Crystals of two elements: density of states near the Fermi level and formation energy

The table lists the density of states near the Fermi level and formation energy of 14 crystals of two elements, calculated with PBE in GPAW 26.7.0. Unlike the other columns, the mean atomic mass is not calculated but taken from the formula.

| crystal | structure | mean atomic mass (u) | DOS within 0.2 eV of the Fermi level (states/eV per atom) | formation energy (eV/atom) |
|---|---|---|---|---|
| MgO2 | fluorite | 18.8 | 1.1 | −1.03 |
| YB6 | Pm-3m | 22.0 | 0.1 | −0.40 |
| MnP | NiAs type | 43.0 | 0.8 | −0.47 |
| NiSi | P2_13 | 43.4 | 0.3 | −0.39 |
| LiZn3 | P6_3/mmc | 50.8 | 0.3 | −0.16 |
| LiPd | WC type | 56.7 | 0.3 | −0.43 |
| HfV3 | P4/mmm | 82.8 | 1.6 | 0.09 |
| NbMo2 | I4/mmm | 94.9 | 0.5 | −0.11 |
| CoSb2 | Pnnm | 100.8 | 0.3 | −0.16 |
| AlIn6 | C2/m | 102.3 | 0.5 | 0.06 |
| Ru3Sb | Cu3Au type | 106.2 | 1.8 | 0.30 |
| TiTa2 | P-3m1 | 136.6 | 1.7 | 0.05 |
| Ir2Si | P6_3/mmc | 137.5 | 0.5 | −0.29 |
| Pt2Ir | Immm | 194.1 | 1.7 | 0.10 |

There is a tendency for the formation energy to be higher in crystals whose mean atomic mass is higher. The trend is broken by Ir2Si and HfV3. With 137.5 u, Ir2Si has a higher mean atomic mass than HfV3 with 82.8 u, but the formation energy of Ir2Si (−0.29 eV/atom) is lower than that of HfV3 (0.09 eV/atom).